What this table holds is the maximum zone-centre phonon frequency without LO shift, lattice parameter a and minimum optical phonon frequency of 9 crystals of space group F-43m that contain oxygen. None of it is measured: every value comes from SevenNet-0 calculations run in SevenNet 0.13.0.

| crystal | max. phonon at Γ, no LO shift (cm⁻¹) | a (Å) | min. optical phonon at Γ (cm⁻¹) |
|---|---|---|---|
| SrDyMgSbO6 | 826.5 | 8.320 | −231.5 |
| KEuHfWO6 | 819.6 | 8.167 | −121.6 |
| CaZrSnPbO6 | 804.5 | 8.275 | −194.2 |
| EuHfAgWO6 | 799.6 | 8.115 | −170.8 |
| CaNbSnPbO6 | 755.2 | 8.202 | −174.3 |
| NaLaTiNbO6 | 754.9 | 7.957 | −180.0 |
| BaMgCdTeO6 | 738.6 | 8.069 | −210.1 |
| RbLaTiNbO6 | 707.2 | 8.048 | −164.1 |
| SrLaCuTeO6 | 542.3 | 8.084 | −214.3 |

Of all the crystals here, the lattice parameter a is largest for SrDyMgSbO6 (8.320 Å) and smallest for NaLaTiNbO6 (7.957 Å). The maximum zone-centre phonon frequency without LO shift and the lattice parameter a go the same way on the whole, in that the higher the one, the larger the other, as a rule rather than without fail. The tendency does not hold for every pair. NaLaTiNbO6 has the higher maximum zone-centre phonon frequency without LO shift (754.9 cm⁻¹ against 542.3 cm⁻¹ for SrLaCuTeO6), yet its lattice parameter a of 7.957 Å is smaller than that of SrLaCuTeO6, at 8.084 Å. The 3 crystals that contain lanthanum have a mean lattice parameter a of 8.030 Å, while the others average 8.191 Å.

The phonon frequencies here follow a convention worth spelling out: a negative value marks an imaginary frequency, and an imaginary frequency says the structure can't stay stable in this form.